# Crystals of space group P-62m that contain molybdenum: lattice parameter a, formation energy, bulk modulus and elastic constant C44

The table below lists the lattice parameter a, formation energy, bulk modulus and elastic constant C44 of 7 crystals of space group P-62m that contain molybdenum. I calculate all values with PET-OMAD-S in UPET.

| crystal | a (Å) | formation energy (eV/atom) | bulk modulus (GPa) | C44 (GPa) |
|---|---|---|---|---|
| Rh5Mo | 4.68 | -0.1574 | 300 | 123 |
| Pt5Mo | 4.78 | -0.2168 | 275 | 59 |
| Pd5Mo | 4.75 | -0.1031 | 224 | 57 |
| TaMoSi | 6.88 | -0.5882 | 221 | 130 |
| PdMoGe | 6.32 | -0.1867 | 208 | 97 |
| NbMoSi | 6.89 | -0.6009 | 203 | 119 |
| HfMoSi | 7.00 | -0.7214 | 179 | 110 |

The formation energy ranges from -0.7214 eV/atom for HfMoSi up to -0.1031 eV/atom for Pd5Mo. I see a tendency for the formation energy to be lower in crystals whose lattice parameter a is larger. Against this tendency, Pd5Mo has a larger lattice parameter a than Rh5Mo (4.75 Å against 4.68 Å) and yet a higher formation energy (-0.1031 eV/atom against -0.1574 eV/atom). The mean formation energy is -0.6368 eV/atom among the crystals that contain silicon (there are 3) and -0.1660 eV/atom among the others.